Computed mean nearest-neighbour distance and band gap for crystals that contain lithium

Below are 9 crystals that contain lithium with their mean nearest-neighbour distance and band gap, each calculated with PW91 using SIESTA. Band gaps calculated with PW91 are usually smaller than measured ones. One caution: calculations of this type do not show which of these crystals can be made, and some of them exist only on paper.

| crystal | structure | mean nearest-neighbour distance (Å) | band gap (eV) |
|---|---|---|---|
| LiBr | rock salt | 2.77 | 4.9 |
| NaLiTaNbO6 | R3 | 1.99 | 4.1 |
| Li2NiAuO4 | I-4m2 | 2.04 | 0.0 |
| BaLiF3 | cubic perovskite | 2.18 | 6.7 |
| LiCr4AsO8 | I-4m2 | 2.00 | 1.0 |
| Ca2LiInO4 | P4/mmm | 2.16 | 0.0 |
| Li2In | Cmcm | 2.84 | 0.0 |
| Li2ZrTi | Imma | 2.93 | 0.0 |
| Li2ZrNiO4 | C2/m | 2.07 | 1.3 |

Across the table, the mean nearest-neighbour distance does not follow the band gap in any obvious way.